Calculated minimum direct gaps of crystals that contain lead

The table gives the minimum direct gaps calculated for 12 crystals that contain lead. The calculations were performed with Quantum ESPRESSO 7.5 at the PBE level. The structures used here were obtained from a preceding relaxation with PBEsol. The mean atomic mass was obtained from the formula and not from the calculations.

| crystal | structure | mean atomic mass (u) | minimum direct gap (eV) |
|---|---|---|---|
| Nb2SnPb3O9 | P-3m1 | 71.34 | 1.60 |
| BaHf2PbO6 | P4/mmm | 79.75 | 3.58 |
| Cd3Pb5O8 | Imm2 | 93.83 | 1.49 |
| PbPN3 | Amm2 | 56.04 | 0.38 |
| BaZr2PbO6 | P4/mmm | 62.30 | 3.51 |
| PbF2 | P2_12_12_1 | 81.73 | 4.37 |
| ZrHfPb2O6 | Fm-3m | 78.01 | 2.48 |
| BaSrPb2O6 | Imm2 | 73.53 | 0.39 |
| CaAlPbBiO6 | F-43m | 57.92 | 0.42 |
| HfTi2Pb3O9 | Cmm2 | 69.32 | 2.58 |
| Cd3PbS4 | R3m | 84.08 | 1.50 |
| SiPbO3 | cubic perovskite | 56.66 | 3.26 |

Among the crystals considered, PbF2 has the largest minimum direct gap, at 4.37 eV, while the smallest minimum direct gap, 0.38 eV, is obtained for PbPN3. Within this set, the mean atomic mass and the minimum direct gap appear to be unrelated. A similar mean atomic mass does not imply a similar minimum direct gap, as shown by PbPN3 (56.04 u, 0.38 eV) and SiPbO3 (56.66 u, 3.26 eV).

Calculations of this kind do not establish whether all of these crystals can be made, and some of them exist only on paper.